# Calculated volume per atom and density for crystals of three elements

Calculated values of volume per atom and density for 9 crystals of three elements follow. All runs used PET-OMat-S in UPET.

\begin{tabular}{lrrr}
\hline
crystal & structure & volume per atom (Å³) & density (g/cm³) \\
\hline
SiPbO3 & cubic perovskite & 10.513 & 8.95 \\
Fe3CoNi2 & C2/m & 11.248 & 8.46 \\
In2CN & R-3m & 13.567 & 7.82 \\
Al4Ni3Ag & Im-3m & 13.089 & 6.21 \\
Ga5InN6 & P3m1 & 12.443 & 6.09 \\
Lu2H2C & I-4m2 & 20.006 & 6.04 \\
In2PN & Pmc2\_1 & 20.756 & 5.49 \\
Mg2Ni3P & R-3m & 12.888 & 5.49 \\
Li2BrCl & Pmc2\_1 & 23.151 & 2.32 \\
\hline
\end{tabular}

As a rule, a larger volume per atom goes with a lower density in this table. One exception: In2CN has a larger volume per atom than Ga5InN6 (13.567 Å³ against 12.443 Å³), while its density is higher (7.82 g/cm³ against 6.09 g/cm³). The mean atomic mass of In2CN, 63.91 u, exceeds that of Ga5InN6, 45.62 u, by enough to outweigh the larger volume per atom of In2CN. This is why In2CN is the denser of the two. The volume per atom is largest for Li2BrCl (23.151 Å³) and smallest for SiPbO3 (10.513 Å³).